# Calculated mean nearest-neighbour distance and lattice parameter c of crystals of space group R-3c

The table below lists the mean nearest-neighbour distance and lattice parameter c of 11 crystals of space group R-3c. All values were calculated with PBE+D3(BJ) in SIESTA 5.4.2.

| crystal | mean nearest-neighbour distance (Å) | c (Å) |
|---|---|---|
| AlInO3 | 1.96 | 12.891 |
| Al2O3 | 1.87 | 13.019 |
| AlGaO3 | 1.86 | 13.026 |
| LaAlO3 | 2.03 | 13.130 |
| Ga2O3 | 1.95 | 13.537 |
| ZnCO3 | 1.47 | 14.931 |
| CdCO3 | 1.51 | 16.198 |
| CaGeO3 | 1.86 | 16.245 |
| CaSiO3 | 1.75 | 16.305 |
| NaNO3 | 1.50 | 16.454 |
| CaCO3 | 1.52 | 16.996 |

In most cases, a larger lattice parameter c goes together with a smaller mean nearest-neighbour distance. One exception: CaSiO3 has a larger lattice parameter c than ZnCO3 (16.305 Å against 14.931 Å), while the mean nearest-neighbour distance of CaSiO3 is larger (1.75 Å against 1.47 Å). The mean lattice parameter c is 13.017 Å for the 4 crystals that contain aluminium, and 15.809 Å for all the others. The lattice parameter c of CdCO3 (16.198 Å) is close to that of CaGeO3 (16.245 Å), but the mean nearest-neighbour distance is clearly different, at 1.51 Å against 1.86 Å.